# Results for point defects in crystals that contain tellurium: gap between filled and empty levels and defect formation energy

Below are gap between filled and empty levels and defect formation energy for 16 point defects in crystals that contain tellurium. All numbers come from our own r2SCAN calculations in VASP.

```
crystal     crystal structure                                               defect  gap between filled and empty levels (eV)  defect formation energy (eV)
GeSn4Te5                 R-3m                    Li interstitial, cell of 31 atoms                                     0.000                        −0.342
MgHgTe2                   R3m                    Hg interstitial, cell of 29 atoms                                     0.526                         1.239
Ga2In2Te5S                 Cm  In vacancy (next to 1 S and 3 Te), cell of 29 atoms                                     0.000                         1.841
Ga2Te5                   I4/m                     H interstitial, cell of 29 atoms                                     0.000                         1.310
Zn3Te2Se                 P3m1           Zn vacancy (site 4 of 6), cell of 35 atoms                                     0.000                         2.380
ZnCd3Te2S2               Cmm2                  Cd-on-Te antisite, cell of 32 atoms                                     1.216                         2.169
Sn3TeSeS                 P3m1                    Se interstitial, cell of 25 atoms                                     0.148                         1.871
Zn5CdTeSe5                 Cm           Zn vacancy (site 3 of 5), cell of 35 atoms                                     0.000                         3.494
SrTe                rock salt                         Te vacancy, cell of 31 atoms                                     0.358                         4.670
Hg2TeS                 P6_3mc                     S interstitial, cell of 33 atoms                                     0.000                         2.058
Cd6TeSe2S3                 Cm           Se vacancy (site 2 of 2), cell of 35 atoms                                     1.360                         3.106
Zn5TeSeS3                Imm2           Zn vacancy (site 2 of 5), cell of 29 atoms                                     0.697                         2.306
AgInTe2                 P-4m2                         Te vacancy, cell of 31 atoms                                     0.372                         2.143
Pb2TeS                   R-3m                     O interstitial, cell of 29 atoms                                     0.732                        −0.434
ReTeS                   F-43m                   Re-on-S antisite, cell of 24 atoms                                     0.000                         5.145
Ge2TeSe                    Cm    Se-on-Te antisite (site 1 of 3), cell of 36 atoms                                     0.420                        −0.306
```

For the defect formation energy, the Re-on-S antisite in ReTeS leads the table with 5.145 eV, and the O interstitial in Pb2TeS comes last with −0.434 eV. The defect formation energy and the gap between filled and empty levels vary here without any clear connection.

Defect energies refer to neutral defects, with atoms exchanged with the pure elements.